## Minimum direct gap and volume per atom for a set of crystals that contain silver

Listed here are 6 crystals that contain silver with their minimum direct gap and volume per atom, calculated with PW91 in Quantum ESPRESSO.

```
crystal         structure  minimum direct gap (eV)  volume per atom (Å³)
AgI             rock salt                      2.3                 29.00
AgGaS2                R3m                      0.8                 19.61
AgGaS2              I-42d                      0.9                 22.09
TaAgO3   cubic perovskite                      2.3                 12.63
AgBr            rock salt                      2.4                 24.71
AgCl            rock salt                      2.9                 21.89
```

The volume per atom is largest for AgI and smallest for TaAgO3. No clear relation between the volume per atom and the minimum direct gap is apparent in these data.

AgGaS2 (I-42d) and AgCl are close in volume per atom (22.09 Å³, 21.89 Å³) but not in minimum direct gap (0.9 eV, 2.9 eV). In the series AgCl 21.89 Å³, AgBr 24.71 Å³, AgI 29.00 Å³, the volume per atom increases at every step.